## Results on density of states near the Fermi level, work function and mean nearest-neighbour distance for films with (110) faces

For 6 films with (110) faces, density of states near the Fermi level, work function and mean nearest-neighbour distance were calculated with GPAW 26.7.0 at the PBEsol level, and the results are collected below.

\begin{tabular}{lrrrrr}
\hline
crystal & crystal structure & film & DOS within 0.2 eV of the Fermi level (states/eV per atom) & work function (eV) & mean nearest-neighbour distance (Å) \\
\hline
Li3Au(110) & Fm-3m & 11.0 Å & 0.397 & 3.31 & 2.643 \\
LiIn(110) & CsCl type & 14.2 Å & 0.281 & 3.51 & 2.941 \\
NbC(110) & zinc blende & 10.2 Å & 0.487 & 3.90 & 2.034 \\
TaNbP2(110) & Pmm2 & 8.2 Å & 0.409 & 4.07 & 2.461 \\
TiCuRu2(110) & P4/mmm & 6.5 Å & 1.155 & 4.83 & 2.523 \\
Fe5Ru2(110) & – & 14 Å, Ru at the surface & 1.094 & 5.31 & 2.425 \\
\hline
\end{tabular}

- As a rule, a higher density of states near the Fermi level goes along with a larger work function in this table.
- For Li3Au(110) and LiIn(110), things go the other way: Li3Au(110) leads in density of states near the Fermi level with 0.397 states/eV per atom against 0.281 states/eV per atom, but its work function is smaller, at 3.31 eV compared with 3.51 eV.
- For density of states near the Fermi level, the range runs from 0.281 states/eV per atom for LiIn(110) up to 1.155 states/eV per atom for TiCuRu2(110).